Computed net spin moments per atom of crystals that contain fluorine

I ran r2SCAN calculations in VASP 6.6.1 for 9 crystals that contain fluorine, and the table gives the net spin moments per atom that came out of them. Before these calculations, I relaxed the crystal structures with PBE+U. Unlike the other columns, the mean atomic mass follows from the formula alone.

```
crystal      structure  net moment per atom (μB)  mean atomic mass (u)
BaSrCo2F8       P2_1/m                     0.000                 41.23
CsCrBeF6        P2_1/m                     0.000                 34.21
RbInNiF6          Imma                     0.000                 41.44
RbCoRhF6          Imma                     0.000                 40.14
Rb4MgNi3F12       Cmmm                     0.100                 38.51
YVF7            P2_1/m                     0.111                 30.31
Co3TeF12        I4/mmm                     0.275                 33.27
Na5CoF8           R-3m                     0.286                 23.28
LiCoRhF6        P4_2nm                     0.333                 31.42
```

A larger net spin moment per atom usually goes with a lower mean atomic mass here. Compare Rb4MgNi3F12 with CsCrBeF6. Although Rb4MgNi3F12 has the larger net spin moment per atom, 0.100 μB against 0.000 μB, its mean atomic mass of 38.51 u is higher than that of CsCrBeF6, 34.21 u. If I take the 3 crystals that contain rubidium, their net spin moments per atom average 0.033 μB. For the rest of the table the average is 0.168 μB.